In the table, 10 crystals of two elements appear with their density of states near the Fermi level and Fermi velocity. Each value was calculated with PBEsol in the unnamed plane-wave code.

| crystal | structure | DOS within 0.2 eV of the Fermi level (states/eV per atom) | mean Fermi velocity (×10⁵ m/s) |
|---|---|---|---|
| Cu2Sn | I4/mmm | 0.260 | 11.1 |
| LiIn | P4/mmm | 0.288 | 11.9 |
| Cu3Pt | P-6m2 | 0.349 | 8.3 |
| NbN | Cm | 0.393 | 2.6 |
| TaAl2 | I4/mmm | 0.639 | 5.1 |
| NiIr3 | P4/mmm | 1.118 | 4.1 |
| TiNi | P4/nmm | 1.188 | 2.3 |
| AuIr | WC type | 1.372 | 3.2 |
| La3Sc | Imm2 | 1.718 | 2.2 |
| PdPt3 | Cmmm | 1.831 | 3.3 |

The table showed a tendency for the Fermi velocity to be lower in crystals whose density of states near the Fermi level was higher. Comparing PdPt3 with TiNi gave a counterexample. The density of states near the Fermi level of PdPt3, 1.831 states/eV per atom, was higher than that of TiNi, 1.188 states/eV per atom, whereas its Fermi velocity, 3.3 ×10⁵ m/s, was higher than the 2.3 ×10⁵ m/s found for TiNi. Another departure appeared when NiIr3 was compared with NbN. Although NiIr3 had a higher density of states near the Fermi level (1.118 states/eV per atom versus 0.393 states/eV per atom), the Fermi velocity we obtained for it, 4.1 ×10⁵ m/s, was higher than that of NbN, which was 2.6 ×10⁵ m/s. At one end of the range stood LiIn, with a Fermi velocity of 11.9 ×10⁵ m/s, the highest Fermi velocity in the table. At the other end stood La3Sc, with 2.2 ×10⁵ m/s.